## The volumes per atom of crystals of space group P6_3/mmc

The following table gives calculated volumes per atom for 7 crystals of space group P6_3/mmc. The calculations used PBE as implemented in VASP. Unlike the other columns, the mean atomic mass derives from the formula rather than from the calculations.

| crystal | mean atomic mass (u) | volume per atom (Å³) |
|---|---|---|
| RbNaP3 | 40 | 26.3 |
| Sc3Ga2As | 58 | 21.5 |
| Na3Ti | 29 | 28.6 |
| Rh2Ir3 | 156 | 14.4 |
| CdP3 | 51 | 28.2 |
| Ga2P | 57 | 17.7 |
| Ta3Ga | 153 | 17.6 |

The volume per atom is largest for Na3Ti, with 28.6 Å³, and smallest for Rh2Ir3, with 14.4 Å³. As the volume per atom increases, the mean atomic mass tends to decrease. Take Sc3Ga2As and Ga2P. The volume per atom of Sc3Ga2As is larger, 21.5 Å³ against 17.7 Å³, but its mean atomic mass, 58 u, is higher than that of Ga2P, 57 u. Although their volume per atom is almost equal (17.7 Å³ for Ga2P, 17.6 Å³ for Ta3Ga), the two crystals differ markedly in mean atomic mass, with 57 u and 153 u.